Computed band gaps, crystals that contain strontium

The table below lists the band gaps of 10 crystals that contain strontium, which I calculated with LDA in FLEUR MaX-R8.1. Before these calculations I had relaxed all crystal structures with PBE. Mean atomic mass is taken from the formula and is not an output of the runs.

\begin{tabular}{lrrr}
\hline
crystal & structure & mean atomic mass (u) & band gap (eV) \\
\hline
BaSrF4 & R-3m & 50 & 6.16 \\
SrHfO3 & I4/mcm & 63 & 3.94 \\
SrHfO3 & Imma & 63 & 3.84 \\
SrCaZr2O6 & P4/mmm & 41 & 3.19 \\
SrSnO2 & R3m & 60 & 1.84 \\
Sr4P2O & I4/mmm & 61 & 1.12 \\
BaSrAl8 & Cmmm & 44 & 0.00 \\
SrEuO2 & P2/m & 68 & 0.00 \\
SrAlGe & P-6m2 & 62 & 0.00 \\
Sr2LaNbO6 & P4/mmm & 50 & 0.00 \\
\hline
\end{tabular}

There is no clear tendency linking band gap and mean atomic mass among these entries.

I expect the band gaps here to be on the small side, as LDA usually gives smaller gaps than measurements do.